We calculated the density of states near the Fermi level and work function for 9 films with (110) faces using r2SCAN in the unnamed code, and the results are gathered in the table. The crystal structures were relaxed beforehand with PBE, a different method from the one used for the values here.

```
crystal          crystal structure    film  DOS within 0.2 eV of the Fermi level (states/eV per atom)  work function (eV)
Ta3Mo3N4(110)                 P4mm   8.6 Å                                                       0.54                 3.5
ZnPb(110)                CsCl type  10.4 Å                                                       0.42                 4.0
Ti3Pd5(110)                 P4/mmm   4.7 Å                                                       0.94                 4.4
Co(110)                        fcc   8.7 Å                                                       0.88                 4.6
W2MoSi4Ge2(110)               Imm2   9.3 Å                                                       0.44                 4.7
FeCoPd2(110)                  Pmmm   4.4 Å                                                       0.53                 4.7
Zn2NiPd(110)                  Pmmm   8.6 Å                                                       0.37                 4.7
Fe3Si(110)                   Fm-3m   9.9 Å                                                       0.74                 4.7
CoPt(110)                   P4/mmm   5.7 Å                                                       0.95                 5.0
```

The work function does not appear to depend in any clear way on the density of states near the Fermi level for these crystals. The largest work function in the table belongs to CoPt(110), at 5.0 eV. At the other end, Ta3Mo3N4(110) has the smallest work function, at 3.5 eV.